**Films that contain copper: density of states near the Fermi level, work function and net spin moment per atom**

For 15 films that contain copper, the density of states near the Fermi level, work function and net spin moment per atom listed here come from calculations with PBEsol, carried out in VASP.

| crystal | crystal structure | film | DOS within 0.2 eV of the Fermi level (states/eV per atom) | work function (eV) | net moment per atom (μB) |
|---|---|---|---|---|---|
| Ti4CuSi3(100) | – | 13 Å, Cu at the surface | 0.69 | 3.12 | 0.1 |
| Al2CoCu3(11-20) | R-3m | 3.9 Å | 0.85 | 4.46 | 0.2 |
| FeCu(110) | P4/mmm | 7.0 Å | 0.86 | 4.57 | 1.4 |
| TiCu2Au(110) | P4/mmm | 8.9 Å | 0.89 | 4.54 | 0.1 |
| Co2Cu(10-10) | P-3m1 | 8.5 Å | 0.89 | 4.59 | 1.1 |
| Ga6Co4Cu5(110) | – | 10 Å, Co at the surface | 0.92 | 4.61 | 0.4 |
| TiCoCu(001) | – | 9 Å, Co at the surface | 0.98 | 4.32 | 0.1 |
| Co3Cu2(001) | – | 9 Å, Cu at the surface | 1.04 | 4.66 | 0.9 |
| Ti3CuAu2(110) | – | 7 Å, Cu at the surface | 1.13 | 3.87 | 0.4 |
| Co3Cu(100) | I4/mmm | 3.5 Å | 1.15 | 4.79 | 1.3 |
| CoNiCu2(100) | I-4m2 | 7.1 Å | 1.17 | 4.82 | 0.5 |
| Ni2Cu2Rh(001) | – | 12 Å, Rh at the surface | 1.22 | 5.10 | 0.2 |
| CoNiCu(010) | Imm2 | 3.5 Å | 1.29 | 4.92 | 0.8 |
| NiCuRu(010) | Imm2 | 5.4 Å | 1.36 | 5.07 | 0.4 |
| CuRu3(111) | Cu3Au type | 4.3 Å | 1.37 | 5.24 | 0.3 |

In most cases, the crystals with the larger work function are also the ones with the higher density of states near the Fermi level. The comparison between Co2Cu(10-10) and Ti3CuAu2(110) breaks the pattern. The work function is 4.59 eV for Co2Cu(10-10) and 3.87 eV for Ti3CuAu2(110), but the density of states near the Fermi level of Co2Cu(10-10), 0.89 states/eV per atom, is lower than the 1.13 states/eV per atom found for Ti3CuAu2(110).

The same kind of departure appears for FeCu(110) and TiCoCu(001). Here FeCu(110) is the crystal with the larger work function, at 4.57 eV rather than 4.32 eV, but its density of states near the Fermi level, 0.86 states/eV per atom, is lower than the 0.98 states/eV per atom of TiCoCu(001). Averaged over the 4 crystals that contain titanium, the work function comes to 3.96 eV. The remaining crystals average 4.80 eV. Ti4CuSi3(100) has the smallest work function in the table (3.12 eV), and CuRu3(111) the largest (5.24 eV).